### Minimum direct gaps of crystals that contain magnesium, calculated values

Here are the calculated minimum direct gaps for 15 crystals that contain magnesium, obtained with LDA in FLEUR MaX-R8.1. The geometries come from a prior relaxation with r2SCAN. The mean atomic mass is not an output of the calculations but is fixed by the formula.

| crystal | mean atomic mass (u) | minimum direct gap (eV) |
|---|---|---|
| MgSe (rock salt) | 51.64 | 2.334 |
| Ba2MgMoO6 (Fm-3m) | 49.09 | 2.165 |
| MgZnO2 (Pmmn) | 30.42 | 2.921 |
| Mg2TeSe (R3m) | 63.80 | 1.544 |
| MgSnAs2 (I-42d) | 73.21 | 0.357 |
| NaLiMg2F6 (Amm2) | 19.25 | 6.899 |
| MgHgS2 (R3m) | 72.25 | 0.577 |
| MgSe (wurtzite) | 51.64 | 2.410 |
| Mg2Si (antifluorite) | 25.56 | 1.802 |
| MgCd2S3 (P6_3mc) | 57.55 | 1.380 |
| CsKMgSe2 (P-4m2) | 70.85 | 1.500 |
| MgTiO3 (R-3) | 24.03 | 3.573 |
| Mg3P2 (Pn-3m) | 26.97 | 1.118 |
| Mg2SiGeO6 (C2/m) | 24.53 | 3.731 |
| LiMgAs (half-Heusler) | 35.39 | 1.578 |

The minimum direct gap ranges from 0.357 eV for MgSnAs2 to 6.899 eV for NaLiMg2F6. There is a tendency for the minimum direct gap to be smaller in crystals whose mean atomic mass is higher. Compare MgSe (rock salt) with Mg3P2: mean atomic mass 51.64 u against 26.97 u, minimum direct gap 2.334 eV against 1.118 eV. The mean atomic mass of MgSe (rock salt) is higher, and still its minimum direct gap is larger.